Table of effective hole mass and minimum direct gap for crystals of four elements

Calculations with HSE06 in VASP gave the effective hole mass and minimum direct gap of 10 crystals of four elements. The table shows the results. Before these calculations, the structures were relaxed with a different method, r2SCAN. The mean atomic mass is set by the formula of each crystal. The calculations do not affect it.

| crystal | hole mass (mₑ) | mean atomic mass (u) | minimum direct gap (eV) |
|---|---|---|---|
| Zn2BeSeS2 (P3m1) | 0.388 | 47.14 | 3.16 |
| Al4SbAs2P (P-42m) | 0.262 | 51.31 | 1.24 |
| LaZnPO (R-3m) | 0.397 | 62.82 | 1.99 |
| Al2BAsP2 (P3m1) | 0.319 | 33.61 | 1.41 |
| LaCdPO (R-3m) | 0.430 | 74.57 | 2.22 |
| TiSi2GeO8 (Pm) | 1.491 | 25.39 | 3.00 |
| Na2CuPS4 (I-4) | 1.575 | 33.59 | 3.48 |
| Li2CuPS4 (I-4) | 1.138 | 29.58 | 3.38 |
| MgZn2SeS2 (P3m1) | 0.414 | 49.69 | 2.85 |
| Al2InAsP2 (P3m1) | 0.282 | 50.94 | 2.52 |

There is a trend between the minimum direct gap and the effective hole mass. Crystals with a larger minimum direct gap mostly show a larger effective hole mass. Zn2BeSeS2 and LaCdPO go against this trend. Zn2BeSeS2 has the larger minimum direct gap of the two, 3.16 eV against 2.22 eV. Yet its effective hole mass is smaller: 0.388 mₑ against 0.430 mₑ. The smallest effective hole mass belongs to Al4SbAs2P (0.262 mₑ). The largest belongs to Na2CuPS4 (1.575 mₑ).